All values of volume per atom, formation energy and density in this table come from PBEsol calculations performed with VASP on 12 crystals that contain ruthenium.

<table>
<tr><th>crystal</th><th>structure</th><th>volume per atom (Å³)</th><th>formation energy (eV/atom)</th><th>density (g/cm³)</th></tr>
<tr><td>Ni2PtRu2Si10</td><td>R3m</td><td>14.317</td><td>-0.44</td><td>6.15</td></tr>
<tr><td>Sr2RuSnO6</td><td>P4/mbm</td><td>12.546</td><td>-2.11</td><td>6.50</td></tr>
<tr><td>IrRuSi4</td><td>R-3m</td><td>14.957</td><td>-0.44</td><td>7.51</td></tr>
<tr><td>Ba2RuPbO6</td><td>P4/mmm</td><td>14.649</td><td>-1.78</td><td>7.70</td></tr>
<tr><td>SrRu2PbO6</td><td>Imm2</td><td>12.023</td><td>-1.48</td><td>8.19</td></tr>
<tr><td>Al5Ni2IrRu2</td><td>P4mm</td><td>12.673</td><td>-0.73</td><td>8.47</td></tr>
<tr><td>La2InRu6Si3</td><td>Pmm2</td><td>17.331</td><td>-0.43</td><td>8.65</td></tr>
<tr><td>HfIrRu2O8</td><td>P2/m</td><td>10.910</td><td>-1.65</td><td>8.89</td></tr>
<tr><td>RuMoGe2</td><td>P2_1</td><td>14.576</td><td>-0.23</td><td>9.75</td></tr>
<tr><td>Cu3Ru</td><td>C2/m</td><td>12.011</td><td>0.20</td><td>10.08</td></tr>
<tr><td>Nb3AlRu8</td><td>R3m</td><td>15.039</td><td>0.01</td><td>10.25</td></tr>
<tr><td>Nb3Ru4Mo</td><td>Pmmm</td><td>15.229</td><td>-0.07</td><td>10.62</td></tr>
</table>

Moving to entries with a higher formation energy, one usually finds that the density is higher as well. This does not hold for Ni2PtRu2Si10 compared with HfIrRu2O8. With a higher formation energy, -0.44 eV/atom versus -1.65 eV/atom, Ni2PtRu2Si10 nonetheless has a lower density, 6.15 g/cm³ versus 8.89 g/cm³. A mean density of 7.44 g/cm³ is found for the 3 entries that contain silicon, while the remaining entries give 8.94 g/cm³.